The following 11 films that contain platinum were calculated with PBE in GPAW. The table gives their work function and density of states near the Fermi level. The calculations use geometries relaxed earlier with PBEsol.

```
crystal           crystal structure                    film  work function (eV)  DOS within 0.2 eV of the Fermi level (states/eV per atom)
Ga3Pt2(0001)                  P-3m1                  21.0 Å                 4.4                                                       0.23
Zr2Pt6Si3Ge(100)                  –  7 Å, Zr at the surface                 3.1                                                       0.41
PdPtGe2(010)                      –  7 Å, Pd at the surface                 4.6                                                       0.41
PdPtTe2(010)                 P2_1/m                   8.0 Å                 4.6                                                       0.42
Ta2Pt6Si3Ge(100)                  –  7 Å, Ta at the surface                 4.6                                                       0.45
NiPtSiGe(100)                Pmn2_1                   7.0 Å                 4.7                                                       0.47
NiPtGe2(010)                 Pmc2_1                  11.9 Å                 4.7                                                       0.54
Pt2TeS(10-10)                     –   7 Å, S at the surface                 5.6                                                       0.65
Pt2TeSe(10-10)                    –  7 Å, Se at the surface                 5.3                                                       0.65
ZnPt3(111)                        –  9 Å, Zn at the surface                 5.2                                                       0.97
PtRh(11-20)                    R-3m                   9.5 Å                 4.9                                                       1.77
```

Ranked by density of states near the Fermi level, the crystals largely follow the same ranking in work function, but the match is not exact. The tendency does not hold for PtRh(11-20) and Pt2TeS(10-10). Although PtRh(11-20) has a higher density of states near the Fermi level (1.77 states/eV per atom against 0.65 states/eV per atom), its work function is smaller (4.9 eV against 5.6 eV). At 1.77 states/eV per atom, the density of states near the Fermi level of PtRh(11-20) is the highest in the set. The density of states near the Fermi level of Ga3Pt2(0001), 0.23 states/eV per atom, is the lowest.